Films that contain oxygen: band gap and electron affinity

For 10 films that contain oxygen I calculated the band gap and electron affinity with PBE, using Quantum ESPRESSO 7.5, and collected the results below. All structures come from an earlier relaxation with LDA.

```
crystal,crystal structure,film,band gap (eV),electron affinity (eV)
HfGeO4(100),Cmmm,12.9 Å,1.43,6.449
GeO2(0001),P3_221,11.3 Å,3.16,5.010
TiSnO4(100),I-4m2,7.6 Å,2.91,4.128
CaMoO4(001),I4_1/a,11.1 Å,3.35,3.954
ZrSiO4(110),I4_1/amd,9.3 Å,4.41,3.363
SiO2(101),P4_12_12,8.0 Å,5.56,3.010
ZrO2(100),P4_2/nmc,7.1 Å,3.43,2.236
YClO(101),P4/nmm,9.9 Å,4.36,2.022
HfO2(100),P4_2/nmc,8.8 Å,3.23,1.747
Al2O3(0001),R-3c,12.9 Å,4.75,1.584
```

There is a rough inverse trend. A larger electron affinity usually comes with a smaller band gap. Compare ZrSiO4(110) and HfO2(100): ZrSiO4(110) has an electron affinity of 3.363 eV and HfO2(100) one of 1.747 eV, so ZrSiO4(110) has the larger electron affinity. Its band gap is larger, though: 4.41 eV for ZrSiO4(110), 3.23 eV for HfO2(100). SiO2(101) has the largest band gap in the table at 5.56 eV, and HfGeO4(100) the smallest at 1.43 eV.